A table of crystals of space group R-3m with their densities of states near the Fermi level

The table lists 8 crystals of space group R-3m with their densities of states near the Fermi level, calculated with SCAN+rVV10 in VASP 6.6.1. Before these calculations, the crystal structures had been relaxed with r2SCAN. The mean atomic mass is not a result of the calculations. It follows from the formula.

```
crystal   mean atomic mass (u)  DOS within 0.2 eV of the Fermi level (states/eV per atom)
Ta2W4Mo                  170.5                                                       0.38
Ag3Au2                   143.5                                                       0.26
Sb3Te2                   124.1                                                       0.52
Sc2TeSe                   74.1                                                       0.55
Ni2PtSi4                  60.7                                                       0.26
ZnPdO2                    50.9                                                       0.65
Sc2SeS                    50.2                                                       0.48
Sc2PSe                    50.0                                                       0.38
```

The mean atomic mass hardly separates ZnPdO2 from Sc2SeS (50.9 u and 50.2 u), while the density of states near the Fermi level does: 0.65 states/eV per atom for ZnPdO2, 0.48 states/eV per atom for Sc2SeS. In this table, the mean atomic mass and the density of states near the Fermi level show no clear relation.